Sheets that contain bismuth compared by minimum direct gap and electron affinity

Using VASP and r2SCAN, the minimum direct gap and electron affinity were calculated for 10 sheets that contain bismuth, as listed in the table below. Before these calculations, all structures had been relaxed with PBE+D3(BJ).

```
crystal	form	minimum direct gap (eV)	electron affinity (eV)
NaBiCl4	single layer	3.4	4.667
Bi2Se3	single layer	1.6	4.927
BiSbS3	single layer	1.5	5.054
Bi2Sb4Te6Se3	single layer	1.2	4.231
Bi2TeSe2	2 layers	1.0	4.725
LaBiS2O	2 layers	0.8	4.460
Bi2Te2Se	parallel, Te over Se	0.7	4.502
BiSb3Te2Se4	2 layers	0.7	4.644
Bi2Te3	3 layers	0.7	4.360
BiSb3Te6	2 layers	0.6	4.216
```

- A larger electron affinity tends to come with a larger minimum direct gap in this table.
- It does not hold for BiSb3Te2Se4 and Bi2Sb4Te6Se3. Here the crystal with the larger electron affinity, BiSb3Te2Se4 (4.644 eV against 4.231 eV), is also the one whose minimum direct gap is smaller (0.7 eV against 1.2 eV).
- The same break in the trend shows up for BiSbS3 and NaBiCl4. Although BiSbS3 has the larger electron affinity of the two (5.054 eV versus 4.667 eV), its minimum direct gap (1.5 eV) is smaller than that of NaBiCl4 (3.4 eV).